Crystals that contain tin: effective hole mass and band gap

The 17 crystals that contain tin in the table are listed with their effective hole mass and band gap. These were obtained from calculations with r2SCAN+rVV10 in the unnamed plane-wave code. The mean atomic mass requires no calculation beyond the formula.

\begin{tabular}{lrrrr}
\hline
crystal & structure & hole mass (mₑ) & mean atomic mass (u) & band gap (eV) \\
\hline
HgSnPb4Se6 & P-3m1 & 0.2 & 135.16 & 0.416 \\
SnBiSbTe4 & R-3m & 0.2 & 137.12 & 0.540 \\
PtSnSe2S2 & C2/m & 0.4 & 89.31 & 0.545 \\
PtSnS4 & C2/m & 0.5 & 73.67 & 1.016 \\
Si3Ge2SnC6 & P-62m & 0.5 & 35.02 & 1.398 \\
Ti3SnPb2O9 & P-3m1 & 0.4 & 54.71 & 1.594 \\
Sn4SeS7 & P3m1 & 1.5 & 64.85 & 1.608 \\
ZnSnO2 & P4mm & 1.5 & 54.02 & 1.763 \\
TaInSn2O6 & P4/mmm & 0.7 & 62.92 & 1.915 \\
SiGe3Sn4O16 & Imm2 & 1.4 & 40.70 & 2.169 \\
SnPb2I6 & P-3m1 & 3.1 & 143.83 & 2.256 \\
SrSn2PbO6 & I-42m & 1.4 & 62.82 & 2.268 \\
ZrTiSn2O6 & R3m & 0.7 & 47.25 & 2.319 \\
Si3GeSn4O16 & Immm & 1.4 & 36.99 & 2.702 \\
SnSeO4 & Pnma & 1.4 & 43.61 & 3.346 \\
Ba2GeSnF8 & P4mm & 2.9 & 51.50 & 3.933 \\
TiTl4SnF12 & P-3m1 & 1.7 & 67.34 & 3.991 \\
\hline
\end{tabular}

Crystals with a larger band gap mostly have a larger effective hole mass as well. An exception: ZrTiSn2O6, with a larger band gap than Sn4SeS7 (2.319 eV against 1.608 eV), has an effective hole mass of 0.7 mₑ, which is smaller than the 1.5 mₑ of Sn4SeS7.